The table below lists the maximum zone-centre phonon frequency without LO shift and mean nearest-neighbour distance of 19 crystals of three elements, calculated with SevenNet-0 in SevenNet. The mean atomic mass needs no calculation of this kind, since it follows from the formula of each crystal.

| crystal | max. phonon at Γ, no LO shift (cm⁻¹) | mean atomic mass (u) | mean nearest-neighbour distance (Å) |
|---|---|---|---|
| Ba2CuTe3 (P-6) | 213.6 | 120.2 | 2.8010 |
| Ta8Nb2B5 (C2/m) | 558.4 | 112.5 | 2.2580 |
| CoRuSn8 (I-4c2) | 166.9 | 111.0 | 2.7318 |
| Co4GeBi (P-6m2) | 211.1 | 86.2 | 2.4298 |
| RbGeBr3 (cubic perovskite) | 70.8 | 79.6 | 2.9989 |
| LaLuO3 (I4/mcm) | 739.7 | 72.4 | 2.2269 |
| WMo2N3 (P6_3/mmc) | 719.4 | 69.6 | 2.1829 |
| MgZnSe2 (P-4m2) | 265.4 | 61.9 | 2.5227 |
| La3AlO6 (P3m1) | 690.3 | 54.0 | 2.2586 |
| Mg3HgS4 (Cm) | 314.5 | 50.2 | 2.4819 |
| HfVO4 (I4_1md) | 735.9 | 48.9 | 1.9636 |
| Sr2MoO4 (I4/mmm) | 557.4 | 47.9 | 2.1567 |
| LaScO3 (I4/mcm) | 708.8 | 46.4 | 2.1621 |
| Co3NiC2 (Pm) | 616.4 | 43.3 | 1.8901 |
| Cr2PCl (P-4m2) | 394.7 | 42.6 | 2.3434 |
| MoTeO6 (P4/mmm) | 805.3 | 39.9 | 1.9125 |
| Al4AsP3 (Cm) | 398.5 | 34.5 | 2.3897 |
| Al6PN5 (Cm) | 703.0 | 21.9 | 1.9398 |
| Li3ClO (Pm-3m) | 528.6 | 14.5 | 2.1133 |

Crystals with a higher maximum zone-centre phonon frequency without LO shift mostly have a smaller mean nearest-neighbour distance. Compare LaLuO3 and Co3NiC2: the maximum zone-centre phonon frequency without LO shift is higher for LaLuO3 (739.7 cm⁻¹, against 616.4 cm⁻¹), but the mean nearest-neighbour distance is larger (2.2269 Å, against 1.8901 Å). Of La3AlO6 and Li3ClO, La3AlO6 has the higher maximum zone-centre phonon frequency without LO shift, 690.3 cm⁻¹ to 528.6 cm⁻¹, and still its mean nearest-neighbour distance (2.2586 Å) is larger than that of Li3ClO (2.1133 Å). So this pair breaks the tendency too. Of all the crystals here, MoTeO6 has the highest maximum zone-centre phonon frequency without LO shift (805.3 cm⁻¹), while RbGeBr3 has the lowest (70.8 cm⁻¹). On average, the maximum zone-centre phonon frequency without LO shift is 680.9 cm⁻¹ for the 7 crystals that contain oxygen and 386.1 cm⁻¹ for the remaining ones.